This entry records the band gap and formation energy of 13 crystals of space group P3m1 that contain sulfur. The values came from PBEsol calculations run in VASP 6.6.1.

| crystal | band gap (eV) | formation energy (eV/atom) |
|---|---|---|
| Mn6TeSe4S | 0.00 | −0.14 |
| InBiS | 0.00 | −0.18 |
| CrCdTeS | 0.00 | −0.19 |
| CdHg2Te2S | 0.00 | −0.21 |
| CuSbS2 | 0.33 | −0.24 |
| CdPbTeS | 0.62 | −0.31 |
| Cd3HgTe2SeS | 0.00 | −0.38 |
| Pt2Te2SeS | 0.00 | −0.39 |
| Zn2Cd2Te2SeS | 0.60 | −0.50 |
| MgCdHgS3 | 0.69 | −0.73 |
| Mg2HgS3 | 1.05 | −0.99 |
| Mg5Cd3S8 | 1.73 | −1.11 |
| Mg8Se3S5 | 2.59 | −1.33 |

The highest formation energy in the table was found for Mn6TeSe4S, at −0.14 eV/atom. The lowest formation energy was that of Mg8Se3S5, at −1.33 eV/atom. In most cases, a crystal with a larger band gap showed a lower formation energy. Against this tendency, the formation energy of CuSbS2 (−0.24 eV/atom) was higher than that of Pt2Te2SeS (−0.39 eV/atom), even though CuSbS2 had the larger band gap (0.33 eV against 0.00 eV). The 4 crystals that contain magnesium had a mean formation energy of −1.04 eV/atom. The others had a mean of −0.28 eV/atom.